# Molybdenum vacancies compared by maximum shift of a host atom, outward shift of the neighbours and density of states near the Fermi level

None of the values in this table are measured. The maximum shift of a host atom, outward shift of the neighbours and density of states near the Fermi level of these 9 molybdenum vacancies come from PBEsol calculations carried out in VASP 6.6.1.

```
crystal,crystal structure,defect,max. shift of a host atom (Å),mean outward shift of neighbours (Å),DOS within 0.4 eV of the Fermi level (states/eV per atom)
MoS3,Imma,"Mo vacancy, cell of 31 atoms",0.335,0.088,0.579
WMoN,I-4m2,"Mo vacancy, cell of 29 atoms",0.180,-0.049,0.505
W4MoN5,P-6m2,"Mo vacancy, cell of 39 atoms",0.119,0.001,0.466
MoAs,P6_3/mmc,"Mo vacancy (site 1 of 2), cell of 31 atoms",0.094,-0.092,0.508
TaWMo2,Heusler,"Mo vacancy, cell of 31 atoms",0.093,-0.043,0.578
MoP,P6_3/mmc,"Mo vacancy (site 1 of 2), cell of 31 atoms",0.085,-0.083,0.425
Ti2Mo2CN,I-4m2,"Mo vacancy, cell of 29 atoms",0.084,-0.004,0.634
MoB2,R-3m,"Mo vacancy, cell of 23 atoms",0.063,-0.033,0.293
Al5Mo,P6_322,"Mo vacancy, cell of 47 atoms",0.056,0.009,0.247
```

If you look for a link between density of states near the Fermi level and outward shift of the neighbours in these data, you will not find a clear one. A similar density of states near the Fermi level does not mean a similar outward shift of the neighbours. For the Mo vacancy in MoS3 the values are 0.579 states/eV per atom and 0.088 Å, for the Mo vacancy in TaWMo2 they are 0.578 states/eV per atom and -0.043 Å.